Volume per atom, elastic constant C11 and elastic constant C13 across crystals of three elements

The table below lists the volume per atom, elastic constant C11 and elastic constant C13 of 12 crystals of three elements, all calculated with rVV10 in the unnamed plane-wave code.

```
crystal,volume per atom (Å³),C11 (GPa),C13 (GPa)
Ge3I5Br (P3m1),35.52,40,11.7
CoCuSe2 (P-4m2),19.65,73,19.2
Ga3InSe4 (P3m1),26.81,77,13.7
MnGeTe3 (R-3),28.48,78,18.7
Sb2TeSe2 (R3m),30.10,82,24.9
WMoTe4 (P-3m1),26.60,117,14.3
Mo3Te5Se (R3),26.06,117,22.5
NbSbS4 (P-6m2),21.82,128,16.0
Hf3MoS8 (P-3m1),21.61,140,12.3
GaAlP2 (P-4m2),21.04,153,55.9
NbWS4 (P-6m2),19.30,193,11.4
PtSeO (P3m1),15.78,212,51.7
```

As a rough rule, crystals with a higher elastic constant C11 here tend to have a smaller volume per atom, though not in every case. WMoTe4 and CoCuSe2 go against the trend. The elastic constant C11 is higher for WMoTe4 (117 GPa versus 73 GPa), but the volume per atom of WMoTe4 (26.60 Å³) is larger than that of CoCuSe2 (19.65 Å³). The mean volume per atom is 27.81 Å³ for the 4 crystals that contain tellurium and 22.69 Å³ for all the others.